Films with (100) faces that contain germanium: ionisation energy and electron affinity

The ionisation energy and electron affinity were calculated for 6 films with (100) faces that contain germanium. The method is r2SCAN. The program is the unnamed code.

```
crystal         crystal structure              film  ionisation energy (eV)  electron affinity (eV)
LiGeBO4(100)                  I-4             9.0 Å                   7.479                     3.4
Si3Ge(100)                     C2  10.1 Å, H-capped                   4.367                     3.8
Si2Ge3C(100)                 Imm2             3.6 Å                   5.208                     4.2
Cu2GeSe2S(100)             Cmc2_1            17.3 Å                   4.925                     4.4
Ag2GeTeS2(100)               Imm2             6.2 Å                   5.415                     4.5
Ag2GeO3(100)                 Pmmn             7.6 Å                   5.434                     5.4
```

The ionisation energy and the electron affinity show no clear relation in this table. The largest value of the ionisation energy is 7.479 eV, for LiGeBO4(100). The smallest is 4.367 eV, for Si3Ge(100).